## Crystals that contain arsenic compared by density and mean nearest-neighbour distance

For this comparison I took 9 crystals that contain arsenic and calculated their density and mean nearest-neighbour distance with PET-MAD-S 1.6, using UPET. The mean atomic mass in the table follows from the formula alone, not from any calculation.

| crystal | density (g/cm³) | mean nearest-neighbour distance (Å) | mean atomic mass (u) |
|---|---|---|---|
| AlGaAsP (Pmc2_1) | 3.9 | 2.39 | 51 |
| AlBSbAs (Pm) | 4.7 | 2.26 | 59 |
| Al2Ga2AsN3 (Cm) | 4.8 | 2.00 | 39 |
| Ga4In4As3P5 (P1) | 4.9 | 2.44 | 70 |
| As3Se2S (P-3m1) | 5.6 | 2.72 | 69 |
| In3CuAs2Se2 (P-4m2) | 5.6 | 2.55 | 89 |
| InAs (P4/mmm) | 6.6 | 2.88 | 95 |
| YTaGa2As2 (F222) | 8.4 | 2.77 | 93 |
| TaAs (WC type) | 12.2 | 2.62 | 128 |

The highest density in the table belongs to TaAs, at 12.2 g/cm³, and the lowest to AlGaAsP, at 3.9 g/cm³. The mean atomic mass and the density largely move in step: the higher the one, the higher the other, as a rule. The tendency does not hold for AlGaAsP compared with Al2Ga2AsN3. Although the mean atomic mass of AlGaAsP is higher (51 u against 39 u), its density, 3.9 g/cm³, is lower than the 4.8 g/cm³ of Al2Ga2AsN3. Although the atoms of AlGaAsP are heavier than those of Al2Ga2AsN3, it ends up less dense. Each atom in AlGaAsP occupies 21.64 Å³, while in Al2Ga2AsN3 it occupies 13.29 Å³, and with density defined as mean atomic mass over volume per atom, this difference in volume decides the matter. If I separate the 3 crystals that contain aluminium from the others, their mean density comes to 4.5 g/cm³, compared with 7.2 g/cm³.

Whether each of these crystals can be made is not something these calculations reveal, and some of them are known only on paper.